All 6 crystals of space group P4/mmm in the table were calculated in SIESTA 5.4.2 with PBE, and the Fermi velocity, volume per atom and formation energy given are the resulting values. Measured volumes are usually slightly smaller than those from PBE, so the densities here are likely to be slightly low.

```
crystal	mean Fermi velocity (×10⁵ m/s)	volume per atom (Å³)	formation energy (eV/atom)
CuMo	5.628	13.9	0.238
TaRh2Ir	5.464	14.9	-0.641
NbIrRu2	4.626	14.9	-0.346
NbIr	6.057	16.1	-0.549
BeHgS2	5.642	18.1	-0.015
AlGeAsSe	9.725	20.8	-0.209
```

The Fermi velocity and the volume per atom go roughly together in this table, in that a higher Fermi velocity usually comes with a larger volume per atom. This does not hold for CuMo and NbIrRu2. The Fermi velocity of CuMo is higher (5.628 ×10⁵ m/s against 4.626 ×10⁵ m/s), but its volume per atom of 13.9 Å³ is smaller than the 14.9 Å³ of NbIrRu2.